**Gallium-doped crystals that contain iridium, computed substitution energy and distance to the site's neighbours**

This table holds calculated substitution energy and distance to the site's neighbours for 6 gallium-doped crystals that contain iridium. The calculations used PBEsol as implemented in VASP.

| crystal | crystal structure | defect | substitution energy (eV) | mean distance to neighbours (Å) |
|---|---|---|---|---|
| IrO2 | P4_2/mnm | Ga-doped, cell of 24 atoms | -2.615 | 1.9719 |
| Al5Rh4Ir | P4/m | Ga-doped, cell of 30 atoms | 0.784 | 2.5792 |
| Al3CoCuIr | P4mm | Ga-doped, cell of 24 atoms | 0.746 | 2.5853 |
| AlIr | CsCl type | Ga-doped, cell of 32 atoms | 1.109 | 2.5983 |
| PtIr7 | Cmmm | Ga-doped, cell of 32 atoms | -0.682 | 2.7077 |
| Al4CuIr | I422 | Ga-doped, cell of 24 atoms | 0.280 | 2.9582 |

The largest distance to the site's neighbours belongs to Ga-doped Al4CuIr, at 2.9582 Å. The smallest distance to the site's neighbours belongs to Ga-doped IrO2, at 1.9719 Å. The distance to the site's neighbours and the substitution energy show no consistent connection here.

Conventions: neutral defects, energies relative to the pure elements for exchanged atoms.